Below are lattice parameter a and minimum optical phonon frequency of 9 crystals with the cubic Laves structure. All values were calculated in MACE with MACE-MPA-0.

```
crystal,a (Å),min. optical phonon at Γ (cm⁻¹)
ZrCr2,7.1697,177.4
MgAl2,7.6634,113.0
ZrMo2,7.6055,109.6
ZrW2,7.6720,95.3
HfNi2,6.9333,85.4
CaRh2,7.5958,84.9
CaPt2,7.6972,72.2
CaPd2,7.7536,66.8
YSn2,8.7250,-64.5
```

At 177.4 cm⁻¹, the minimum optical phonon frequency of ZrCr2 is the highest minimum optical phonon frequency in the table. At -64.5 cm⁻¹, that of YSn2 is the lowest minimum optical phonon frequency. Where the minimum optical phonon frequency is higher, the lattice parameter a is mostly smaller. MgAl2 is an exception: its minimum optical phonon frequency is higher than that of HfNi2 (113.0 cm⁻¹ against 85.4 cm⁻¹), yet its lattice parameter a is larger (7.6634 Å against 6.9333 Å). The series ZrCr2 177.4 cm⁻¹, ZrMo2 109.6 cm⁻¹, ZrW2 95.3 cm⁻¹ changes one element down a group, and the minimum optical phonon frequency drops with each step.

Imaginary frequencies are listed as negative numbers. Where one appears, the structure is not stable in this form.